**Surface energy and density of states near the Fermi level across films that contain germanium**

Below are PBE values of surface energy and density of states near the Fermi level for 12 films that contain germanium, obtained with GPAW.

| crystal | crystal structure | film | surface energy (J/m²) | DOS within 0.2 eV of the Fermi level (states/eV per atom) |
|---|---|---|---|---|
| LiAg2Ge(110) | Heusler | 11.4 Å | 0.7 | 0.2 |
| Pt2SiGe(010) | Pmn2_1 | 11.6 Å | 1.2 | 0.3 |
| NiGe(010) | Pmmn | 8.4 Å | 1.1 | 0.4 |
| Si3Ge2SnC2(11-20) | P3m1 | 5.5 Å | 0.8 | 0.5 |
| TiVGe4(110) | F222 | 4.3 Å | 0.9 | 0.5 |
| ScVGe4(110) | F222 | 6.6 Å | 1.1 | 0.6 |
| MoGe(10-10) | P6/mmm | 15.6 Å | 1.7 | 0.6 |
| YGe(110) | Cmcm | 12.0 Å | 1.5 | 0.7 |
| TiPtSiGe(100) | Pmn2_1 | 7.2 Å | 1.5 | 0.8 |
| ZrCo6Ge6(10-11) | P6/mmm | 7.6 Å | 1.5 | 0.8 |
| TiMoGe2(010) | P-6m2 | 9.1 Å | 1.6 | 0.9 |
| Ni2Ru2SiGe(11-20) | P3m1 | 4.1 Å | 1.6 | 1.2 |

The surface energy ranges from 0.7 J/m² for LiAg2Ge(110) to 1.7 J/m² for MoGe(10-10). A higher density of states near the Fermi level tends to go with a higher surface energy. Counter to this, the surface energy of TiPtSiGe(100) (1.5 J/m²) is lower than that of MoGe(10-10) (1.7 J/m²), although TiPtSiGe(100) has the higher density of states near the Fermi level (0.8 states/eV per atom against 0.6 states/eV per atom).